Calculated band gap and volume per atom for 6 crystals of three elements (PBE, the unnamed code). Mean atomic mass comes straight from the formula, not from the calculations.

<table>
<tr><th>crystal</th><th>structure</th><th>mean atomic mass (u)</th><th>band gap (eV)</th><th>volume per atom (Å³)</th></tr>
<tr><td>In3B2As</td><td>P6/mmm</td><td>73.50</td><td>0.0</td><td>19.4</td></tr>
<tr><td>Ga2PtCl4</td><td>P4/mmm</td><td>68.05</td><td>1.1</td><td>28.0</td></tr>
<tr><td>AlGa2N3</td><td>P3m1</td><td>34.74</td><td>2.2</td><td>11.4</td></tr>
<tr><td>GaIn3P4</td><td>I-42m</td><td>67.26</td><td>0.6</td><td>24.9</td></tr>
<tr><td>Ga2InAs3</td><td>P3m1</td><td>79.84</td><td>0.0</td><td>25.7</td></tr>
<tr><td>Ca3TlRh</td><td>P6_3/mmc</td><td>85.50</td><td>0.0</td><td>30.3</td></tr>
</table>

For the 3 entries that contain indium, the mean band gap comes to 0.2 eV, against 1.1 eV for the others. Most crystals with a larger band gap have a lower mean atomic mass, but the trend is not strict. The trend fails for Ga2PtCl4 and GaIn3P4. Although the band gap of Ga2PtCl4 is larger (1.1 eV, against 0.6 eV), its mean atomic mass is higher, at 68.05 u against 67.26 u. Densities from PBE are usually slightly too low, since its volumes come out slightly too large.